Transverse speed of sound, minimum optical phonon frequency and elastic constant C44 of crystals that contain oxygen

For this exercise I calculated the transverse speed of sound, minimum optical phonon frequency and elastic constant C44 of 9 crystals that contain oxygen with r2SCAN+rVV10, running the unnamed code, and collected the results in the table below.

```
crystal	structure	transverse speed of sound (km/s)	min. optical phonon at Γ (cm⁻¹)	C44 (GPa)
AgAu3O2	R-3m	0.75	52.32	2.60
SrO2	I4/mmm	3.27	129.35	37.67
Sr2HfPbO6	Fm-3m	3.30	-188.63	68.70
MgPbO3	R3c	3.09	134.06	75.20
ScPb2SbO6	P4/mmm	3.29	-131.39	87.05
Sr2HfGeO6	Fm-3m	4.05	-81.66	114.32
TaAlPb2O6	Fm-3m	3.23	32.33	120.48
HfAl2SnO6	P4/mmm	4.25	-221.07	145.19
SrHfAl2O6	P4/mmm	4.65	-211.87	162.18
```

No crystal in the table has a transverse speed of sound above that of SrHfAl2O6 (4.65 km/s) or below that of AgAu3O2 (0.75 km/s). I see a tendency for transverse speed of sound and minimum optical phonon frequency to move in opposite directions, with some exceptions. Compare SrO2 with AgAu3O2: with transverse speed of sound values of 3.27 km/s and 0.75 km/s, the transverse speed of sound of SrO2 is higher. Its minimum optical phonon frequency, however, is higher, at 129.35 cm⁻¹ against 52.32 cm⁻¹. If a frequency in this table is negative, read it as imaginary. I treat an imaginary frequency as a sign that the structure is not stable in the form given here.